Films that contain cadmium, ionisation energy, electron affinity and band gap from calculation

We report calculated ionisation energy, electron affinity and band gap for 10 films that contain cadmium. Calculations used PBE0@PBE in GPAW. Input structures were relaxed with PBEsol in a separate step.

| crystal | crystal structure | film | ionisation energy (eV) | electron affinity (eV) | band gap (eV) |
|---|---|---|---|---|---|
| ZnCdF4(010) | Cmmm | 14.0 Å | 10.560 | 4.58 | 6.0 |
| CdS(10-10) | wurtzite | 7.2 Å | 6.932 | 3.69 | 3.2 |
| Cd2TeSe(11-20) | P3m1 | 8.9 Å | 6.422 | 3.49 | 2.9 |
| Cd2SeS(11-20) | P3m1 | 6.3 Å | 6.923 | 3.46 | 3.5 |
| ZnCd2SeS2(100) | I-4m2 | 6.1 Å | 6.617 | 3.39 | 3.2 |
| Cd2PI(11-20) | P3m1 | 6.5 Å | 6.186 | 3.21 | 3.0 |
| CdSe(110) | zinc blende | 4.3 Å | 6.647 | 3.20 | 3.4 |
| CdTe(110) | zinc blende | 6.9 Å | 6.057 | 3.11 | 2.9 |
| ZnCdSeS(11-20) | R3m | 4.1 Å | 6.962 | 3.02 | 3.9 |
| RbYCdAs2(010) | Cmc2_1 | 15.0 Å | 4.159 | 2.54 | 1.6 |

The band gap of ZnCdF4(010), 6.0 eV, is the maximum of the set. The minimum, 1.6 eV, belongs to RbYCdAs2(010). Crystals with a higher ionisation energy tend to have a larger band gap. CdS(10-10) deviates from this trend: its ionisation energy (6.932 eV) exceeds that of CdSe(110) (6.647 eV), yet its band gap (3.2 eV) is smaller than that of CdSe(110) (3.4 eV). For the subset of 3 crystals that contain zinc, the mean band gap is 4.4 eV. For the remaining crystals it is 2.9 eV.